We calculated minimum direct gaps for 14 crystals that contain oxygen with LDA, running GPAW with local orbitals. The values follow. Relaxation of the structures was done earlier, with r2SCAN+D3(BJ). The mean atomic mass column follows directly from each formula.

```
crystal	minimum direct gap (eV)	mean atomic mass (u)
H4C9N2O (C2/m)	1.410	9.8
MgH2O2 (P-3m1)	4.465	11.7
RuO4 (C2/c)	2.204	33.0
MgSn5O6 (Pm)	1.832	59.5
Al2Ge4O11 (P-1)	2.194	30.6
FeC5O5 (C2/c)	3.571	17.8
TeH2O3 (P1)	3.596	29.6
ZnSn5O6 (Pm)	1.661	62.9
H3C8N2O2 (P2_1)	1.431	10.6
Hg2TeO3 (Pma2)	2.211	96.1
MgSn3O4 (Pmm2)	1.910	55.6
H2SeO4 (P2_12_12_1)	3.585	20.7
TeH2O4 (P2_12_12_1)	1.662	27.7
H2SO4 (P2_12_12_1)	6.435	14.0
```

Knowing the mean atomic mass of a crystal here says little about its minimum direct gap. Of all entries, H2SO4 has the largest minimum direct gap (6.435 eV) and H4C9N2O the smallest (1.410 eV).